**Shortest interatomic distance, band gap and density calculated for crystals of three elements**

The following table gives the shortest interatomic distance, band gap and density of 6 crystals of three elements, as calculated in the unnamed code with r2SCAN+rVV10. The mean atomic mass is taken from the formula of each crystal and was not calculated.

| crystal | structure | shortest distance (Å) | band gap (eV) | mean atomic mass (u) | density (g/cm³) |
|---|---|---|---|---|---|
| K2NiF4 | I4/mmm | 1.99 | 2.5 | 30.4 | 3.4 |
| BaAlGe | P-6m2 | 2.51 | 0.0 | 79.0 | 4.7 |
| Ba2TiO4 | P4/mmm | 1.96 | 2.4 | 55.2 | 4.9 |
| Ba2HfO4 | I4/mmm | 2.08 | 3.8 | 73.9 | 7.4 |
| Bi2Te2Se | R-3m | 3.04 | 0.5 | 150.4 | 7.6 |
| BaPtSb | P-6m2 | 2.63 | 0.0 | 151.4 | 8.6 |

The shortest interatomic distance ranges from 1.96 Å for Ba2TiO4 to 3.04 Å for Bi2Te2Se. In most cases, a larger shortest interatomic distance goes together with a higher mean atomic mass. Comparing K2NiF4 with Ba2TiO4 shows an exception. The shortest interatomic distance of K2NiF4 is larger (1.99 Å against 1.96 Å), while its mean atomic mass is lower (30.4 u against 55.2 u).